**Computed maximum lasting d-shell moment and maximum instantaneous d-shell moment for a set of crystals with the rock-salt structure**

For 8 crystals with the rock-salt structure we collect here the maximum lasting d-shell moment and maximum instantaneous d-shell moment, obtained from calculations with PBEsol+DMFT in w2dynamics. These calculations start from structures previously relaxed with r2SCAN. The calculations assume a paramagnet at 600 K. The mean atomic mass is not a result of the calculations. It follows directly from the chemical formula.

```
crystal,max. lasting moment of a d shell (μB),max. instantaneous moment of a d shell (μB),mean atomic mass (u)
MnO,4.9,4.865,35.47
FeO,3.8,3.866,35.92
NbB,0.0,1.640,51.86
MnS,4.5,4.580,43.50
MoC,0.1,1.734,53.98
NiSi,0.0,0.968,43.39
FeS,3.8,3.806,43.95
FeSe,3.8,3.828,67.41
```

There is a general tendency for the maximum lasting d-shell moment to be larger where the maximum instantaneous d-shell moment is larger. For the 3 crystals that contain iron, the maximum lasting d-shell moment averages 3.8 μB. The other crystals in the table average 1.9 μB.